**Results for crystals of space group R-3: effective electron mass and band gap**

For 6 crystals of space group R-3, the effective electron mass and band gap were computed with Quantum ESPRESSO using rev-vdW-DF2. The values are collected in the table below. The mean atomic mass is not a calculated result. It follows directly from the chemical formula.

| crystal | electron mass (mₑ) | mean atomic mass (u) | band gap (eV) |
|---|---|---|---|
| AgBiP2Se6 | 0.2 | 85.26 | 1.1 |
| CdPSe3 | 0.2 | 76.06 | 1.0 |
| Ge2O3 | 1.4 | 38.65 | 3.0 |
| SiSbTe3 | 0.1 | 106.53 | 0.4 |
| GeSiO3 | 1.0 | 29.74 | 2.9 |
| Sn2S3O12 | 1.7 | 30.92 | 2.7 |

At the upper end of the effective electron mass values stands Sn2S3O12 with 1.7 mₑ. The lower end is held by SiSbTe3, with 0.1 mₑ. The table shows a general tendency for the effective electron mass to decrease with increasing mean atomic mass, even if individual crystals depart from it.

The tendency is not without exceptions. Thus Ge2O3 has a higher mean atomic mass than GeSiO3 (38.65 u against 29.74 u), yet its effective electron mass is larger: 1.4 mₑ compared with 1.0 mₑ. Averaged over the 3 crystals that contain oxygen, the effective electron mass is 1.4 mₑ, whereas the others average 0.2 mₑ.